Calculations with PBE, performed in VASP 6.6.1, provide the formation energy, density and mean nearest-neighbour distance of the 18 crystals that contain zirconium tabulated below.

```
crystal      structure  formation energy (eV/atom)  density (g/cm³)  mean nearest-neighbour distance (Å)
Zr2Ag           I4/mmm                      -0.115             7.48                               3.0404
Zr2MnAl        Heusler                      -0.195             6.15                               2.8520
ZrCuPb        P6_3/mmc                      -0.088            10.08                               2.8090
Zr4Co4Bi3Sb      P-43m                      -0.516             9.44                               2.6683
YZrFe2Co2         Imm2                      -0.204             7.60                               2.6130
ZrHfSi3             Cc                      -0.572             7.13                               2.5929
YZr2Al3Ni3        Ima2                      -0.645             5.81                               2.5874
ZrTiSiGe          P2_1                      -0.756             5.86                               2.5733
Zr2NbMn8Al        P3m1                      -0.224             7.64                               2.4990
ZrAg3B2         P6/mmm                       0.560             8.23                               2.4479
ZrNbGe2S8         Immm                      -0.581             3.82                               2.4207
ZrHf2BC2          P3m1                      -0.806            10.13                               2.3422
Zr2Hf3C5          C2/m                      -0.975            10.13                               2.3282
ZrHgSbN           P3m1                       0.176             6.57                               2.3098
Zr2NbN3           Immm                      -1.512             7.53                               2.2559
NaZr2BiO6         P4mm                      -2.567             5.76                               2.1152
ZrHf2SnO8        P-42m                      -2.993             8.50                               2.0741
ZrSiGe2O6         Amm2                      -2.151             4.54                               1.8245
```

The highest formation energy in the table belongs to ZrAg3B2 (0.560 eV/atom), whereas the lowest formation energy is found for ZrHf2SnO8 (-2.993 eV/atom). As a rule, though not without exceptions, a larger mean nearest-neighbour distance is accompanied by a higher formation energy. The trend does not hold for all pairs. The mean nearest-neighbour distance of ZrHfSi3 is larger than that of ZrHgSbN (2.5929 Å against 2.3098 Å), but its formation energy is lower (-0.572 eV/atom against 0.176 eV/atom). A comparison of group means shows that the 3 crystals that contain oxygen average -2.570 eV/atom in formation energy, and the others -0.430 eV/atom. It should be kept in mind that not every crystal considered here is known to be synthesisable. Some exist only as calculated structures.